**Calculated Fermi velocities for crystals of two elements**

I ran PBEsol calculations in GPAW for 8 crystals of two elements, and the table collects their Fermi velocities. The crystal structures were relaxed with PBE before these calculations. The mean atomic mass needs no calculation and follows directly from each formula.

| crystal | structure | mean atomic mass (u) | mean Fermi velocity (×10⁵ m/s) |
|---|---|---|---|
| TaW3 | P2/m | 183 | 7.52 |
| AuPd | R-3m | 152 | 4.90 |
| ZrZn3 | Fm-3m | 72 | 5.13 |
| VNi3 | I4/mmm | 57 | 2.64 |
| Ga2Cu | P4/mmm | 68 | 10.70 |
| TiGe2 | P6/mmm | 64 | 5.45 |
| ZrTe | WC type | 109 | 2.67 |
| In3Cu | P4/mmm | 102 | 9.91 |

The highest Fermi velocity in the table belongs to Ga2Cu (10.70 ×10⁵ m/s), the lowest to VNi3 (2.64 ×10⁵ m/s). I looked for a link between mean atomic mass and Fermi velocity here and did not find a clear one.